Crystals of two elements and their calculated density and mean nearest-neighbour distance

Using SevenNet 0.13.0 at the SevenNet-0+D3(BJ) level, the density and mean nearest-neighbour distance were computed for 15 crystals of two elements, and the table below reports them. Unlike the other columns, the mean atomic mass comes from the formula of each crystal rather than from the calculations.

| crystal | structure | density (g/cm³) | mean atomic mass (u) | mean nearest-neighbour distance (Å) |
|---|---|---|---|---|
| AuBr | P4_2/ncm | 8.437 | 138 | 2.4923 |
| HgS | P3_221 | 8.055 | 116 | 2.4173 |
| AsI3 | R-3 | 5.014 | 114 | 2.6942 |
| Bi2O3 | Pccn | 8.987 | 93 | 2.1531 |
| GaSe | R3m | 4.978 | 74 | 2.4594 |
| ZnSe | R3m | 5.267 | 72 | 2.4524 |
| HfCl4 | P2/c | 4.005 | 64 | 2.3848 |
| Ru2Si3 | Pbcn | 7.004 | 57 | 2.3446 |
| ZrO2 | Pca2_1 | 5.898 | 41 | 2.1025 |
| AsF5 | I4/m | 3.379 | 28 | 1.7652 |
| TiO2 | C222_1 | 1.800 | 27 | 1.8148 |
| Mg2Si | antifluorite | 2.059 | 26 | 2.7185 |
| CaC2 | I4/mmm | 2.270 | 21 | 1.6901 |
| Al2O3 | R-3c | 3.939 | 20 | 1.8630 |
| CO2 | Pnma | 1.768 | 15 | 1.1740 |

Of the crystals in the table, Mg2Si has the largest mean nearest-neighbour distance, at 2.7185 Å, and CO2 the smallest mean nearest-neighbour distance, at 1.1740 Å. Comparing the columns shows that a higher mean atomic mass mostly accompanies a larger mean nearest-neighbour distance, even if the pattern has exceptions. The comparison between Mg2Si and Bi2O3 departs from this pattern, since Mg2Si has the larger mean nearest-neighbour distance, 2.7185 Å against 2.1531 Å, while its mean atomic mass is lower, 26 u against 93 u. For AsI3 and Mg2Si, the mean nearest-neighbour distance is almost equal, at 2.6942 Å and 2.7185 Å, whereas the mean atomic mass is clearly different, at 114 u and 26 u.